Crystals that contain magnesium: density and mean nearest-neighbour distance

Below are calculated density and mean nearest-neighbour distance for 10 crystals that contain magnesium. The values come from MACE-MPA-0 calculations run in MACE.

| crystal | density (g/cm³) | mean nearest-neighbour distance (Å) |
|---|---|---|
| Mg2Zn2SiSnO8 (Imm2) | 4.9 | 1.896 |
| MgZrAl2O6 (P4/mmm) | 4.5 | 1.969 |
| Mg2Zn9SnO12 (P31m) | 5.1 | 2.012 |
| MgCdSn2O6 (Cm) | 5.8 | 2.051 |
| LiMg6MnO8 (P4/mmm) | 3.6 | 2.056 |
| MgSiP2 (Pna2_1) | 2.2 | 2.324 |
| MgZnHgS3 (P3m1) | 4.6 | 2.433 |
| Mg5HgSe5S (Cm) | 3.8 | 2.575 |
| Na2MgSeS (I2_12_12_1) | 2.2 | 2.690 |
| CaMg (CsCl type) | 1.7 | 3.435 |

CaMg has the largest mean nearest-neighbour distance in the table (3.435 Å), and Mg2Zn2SiSnO8 has the smallest mean nearest-neighbour distance (1.896 Å). Density and mean nearest-neighbour distance mostly move in opposite directions in this set. MgCdSn2O6 has a higher density than Mg2Zn2SiSnO8, 5.8 g/cm³ against 4.9 g/cm³, but a larger mean nearest-neighbour distance, 2.051 Å against 1.896 Å. This runs against the trend.